# Results for crystals that contain cadmium: formation energy and minimum optical phonon frequency

The table lists formation energy and minimum optical phonon frequency for 8 crystals that contain cadmium, calculated with SevenNet-0+D3(BJ) in SevenNet. The mean atomic mass depends only on the formula of a crystal and is therefore not part of the calculated results.

```
crystal      structure  formation energy (eV/atom)  mean atomic mass (u)  min. optical phonon at Γ (cm⁻¹)
CaCdH4O4          P2/m                     -1.5615                  22.1                             88.8
MnCdTe2            R3m                     -0.2058                 105.6                             26.2
Cd5PbSe3S3          Cm                     -0.5770                  91.9                             11.8
AlInCdO4           R3m                     -1.9655                  45.5                             65.0
ZnBe2Cd3Se6         P1                     -0.6180                  74.5                             42.4
Sc2CdO4         spinel                     -2.9364                  38.0                            117.1
MnCdS2             R3m                     -0.6628                  57.9                             54.2
CdHgTeS           P3m1                     -0.2821                 118.2                             22.4
```

Among these crystals, Sc2CdO4 has the highest minimum optical phonon frequency, 117.1 cm⁻¹, and Cd5PbSe3S3 has the lowest, 11.8 cm⁻¹. There is a general tendency for a higher mean atomic mass to go with a lower minimum optical phonon frequency. The comparison of MnCdTe2 with Cd5PbSe3S3 runs against the tendency: the mean atomic mass of MnCdTe2 is higher (105.6 u against 91.9 u), whereas its minimum optical phonon frequency is higher (26.2 cm⁻¹ against 11.8 cm⁻¹). Of the crystals in the table, 3 contain oxygen. Their mean minimum optical phonon frequency is 90.3 cm⁻¹, against 31.4 cm⁻¹ for the others.